### Density, density of states near the Fermi level and volume per atom for a set of crystals that contain silicon

Calculated density, density of states near the Fermi level and volume per atom are given for 15 crystals that contain silicon. The calculations used MS2 and were run in GPAW 26.7.0.

| crystal | density (g/cm³) | DOS within 0.2 eV of the Fermi level (states/eV per atom) | volume per atom (Å³) |
|---|---|---|---|
| TiTaSi (half-Heusler) | 7.46 | 0.912 | 19.1 |
| RuSi2 (fluorite) | 5.77 | 0.738 | 15.1 |
| RuSi (CsCl type) | 8.63 | 0.136 | 12.4 |
| Ni2Ir2Si3Ge (Pm) | 10.13 | 0.222 | 13.5 |
| TiNb2PdSi4 (Pm) | 6.25 | 0.402 | 15.0 |
| CoSi2 (fluorite) | 5.03 | 0.331 | 12.7 |
| NiSi2 (fluorite) | 4.83 | 0.296 | 13.2 |
| Nb2SiS (P6_3/mmc) | 6.35 | 0.440 | 16.1 |
| ZrNb2PdSi4 (Pm) | 6.44 | 0.516 | 16.0 |
| TaNb2PdSi4 (Pm) | 8.00 | 0.416 | 15.2 |
| CoNi3Si2Ge2 (Pm) | 7.34 | 0.282 | 12.3 |
| Ni3PdSi2Ge2 (Pm) | 7.63 | 0.265 | 13.2 |
| MoSi2 (I4/mmm) | 6.28 | 0.076 | 13.4 |
| Ni3PtSi4 (Pm) | 7.94 | 0.263 | 12.6 |
| TaNiSi (half-Heusler) | 10.04 | 0.686 | 14.8 |

In this table the density is highest for Ni2Ir2Si3Ge and lowest for NiSi2, with values of 10.13 g/cm³ and 4.83 g/cm³. No clear dependence of the density on the density of states near the Fermi level can be read from the table. The 3 crystals that contain tantalum have a mean density of 8.50 g/cm³. For the others the mean is 6.88 g/cm³.

These calculations do not establish whether all of these crystals can be made. Some exist only on paper.